Crystals that contain tantalum: maximum zone-centre phonon frequency without LO shift, elastic constant C33, elastic constant C13 and elastic constant C44

For 10 crystals that contain tantalum, maximum zone-centre phonon frequency without LO shift, elastic constant C33, elastic constant C13 and elastic constant C44 were calculated with CHGNet 0.3.0 using the chgnet package. The results are given below.

| crystal | max. phonon at Γ, no LO shift (cm⁻¹) | C33 (GPa) | C13 (GPa) | C44 (GPa) |
|---|---|---|---|---|
| TaSbO5 (I4mm) | 941.11 | 111.4 | 74.4 | 18.4 |
| Mg2TaMoO6 (R3) | 682.91 | 172.8 | 91.9 | 59.3 |
| TaAu (P4/mmm) | 117.59 | 194.7 | 174.3 | 42.7 |
| Li2TaNbO6 (R-3) | 859.05 | 219.7 | 91.8 | 91.2 |
| TaInO3 (R32) | 616.77 | 161.2 | 81.2 | 26.1 |
| Ba2TaFeO6 (P4/mmm) | 616.05 | 160.1 | 77.6 | 62.6 |
| Na2TaOsO6 (R-3) | 765.37 | 173.5 | 83.2 | 45.7 |
| TiTaO4 (R-3m) | 563.66 | 351.0 | 227.9 | 124.0 |
| Li2TaSbO6 (R-3) | 839.67 | 222.1 | 92.5 | 90.1 |
| TaN (WC type) | 535.68 | 641.1 | 290.9 | 76.7 |

On the whole, elastic constant C33 follows elastic constant C13. Entries with a higher elastic constant C13 mostly show a higher elastic constant C33. Compare Mg2TaMoO6 (elastic constant C13 91.9 GPa, elastic constant C33 172.8 GPa) with Li2TaNbO6 (elastic constant C13 91.8 GPa, elastic constant C33 219.7 GPa). Here the crystal with the higher elastic constant C13 has the lower elastic constant C33. The largest value of elastic constant C13 is found for TaN, the smallest for TaSbO5. The two values are 290.9 GPa and 74.4 GPa.